Using SIESTA 5.4.2 and the AM05 method, we computed the density, band gap and mean nearest-neighbour distance for 10 crystals that contain lead, and the table gathers them in one place. One column is different in kind: the mean atomic mass is simply worked out from the formula of each crystal.

| crystal | mean atomic mass (u) | density (g/cm³) | band gap (eV) | mean nearest-neighbour distance (Å) |
|---|---|---|---|---|
| CaPb3 (Cu3Au type) | 165 | 9.29 | 0.00 | 3.4708 |
| Sr2Hf2Pb2Bi (Cc) | 165 | 9.28 | 0.00 | 3.0375 |
| Pb2TeSe (R-3m) | 155 | 8.13 | 0.62 | 3.1344 |
| MgPb2Se2S (Immm) | 105 | 6.75 | 0.78 | 2.8192 |
| Ni3Pb2S2 (R-3m) | 94 | 8.92 | 0.00 | 2.3511 |
| Cd3PbS4 (Amm2) | 84 | 5.06 | 0.63 | 2.5772 |
| NbPb2BiO6 (Amm2) | 81 | 7.78 | 1.69 | 2.0789 |
| BaHf2PbO6 (Amm2) | 80 | 9.29 | 3.57 | 2.1720 |
| SiGePb2O8 (Pm) | 54 | 7.69 | 0.30 | 1.9482 |
| K8TiPbO8 (P1) | 39 | 3.22 | 1.83 | 2.2692 |

No crystal here exceeds CaPb3 in mean nearest-neighbour distance, which reaches 3.4708 Å, and none falls below SiGePb2O8, at 1.9482 Å. Crystals with a larger mean nearest-neighbour distance tend to have a higher mean atomic mass as well. Compare K8TiPbO8 and NbPb2BiO6: the mean nearest-neighbour distance is larger for K8TiPbO8 (2.2692 Å, against 2.0789 Å), while the mean atomic mass is lower (39 u, against 81 u).